**Crystals of space group Pm-3m that contain nitrogen, with lattice parameter a and density**

Calculated lattice parameter a and density are tabulated for 12 crystals of space group Pm-3m that contain nitrogen. Calculations were done with SCAN in VASP. No calculation was needed for the mean atomic mass, which follows directly from the formula.

```
crystal   a (Å)  mean atomic mass (u)  density (g/cm³)
ScIn3N4  4.6188                    56            7.507
Nb4CN3   4.4580                    53            7.978
Hf4C3N   4.5831                    96           13.178
Mg3ZnN   4.2318                    30            3.337
TiV3N4   4.1270                    32            6.065
Zr4CN3   4.6133                    52            7.085
Ti3VN4   4.2264                    31            5.512
La3InN   5.1199                   109            6.750
Hf4CN3   4.5235                    96           13.778
In4CN3   4.6858                    64            8.285
Cr3GaN   3.7871                    48            7.329
ZnCd3N   4.5623                    83            7.285
```

A tendency is seen: as the lattice parameter a rises, the mean atomic mass mostly rises with it. Against this trend, the mean atomic mass of ScIn3N4 (56 u) is lower than that of Hf4CN3 (96 u), even though the lattice parameter a of ScIn3N4 (4.6188 Å) is larger than that of Hf4CN3 (4.5235 Å). The 3 crystals that contain indium have a mean lattice parameter a of 4.8082 Å, the others a mean of 4.3458 Å. ScIn3N4 and Hf4C3N have nearly the same lattice parameter a (4.6188 Å and 4.5831 Å), but their mean atomic mass differs clearly: 56 u against 96 u.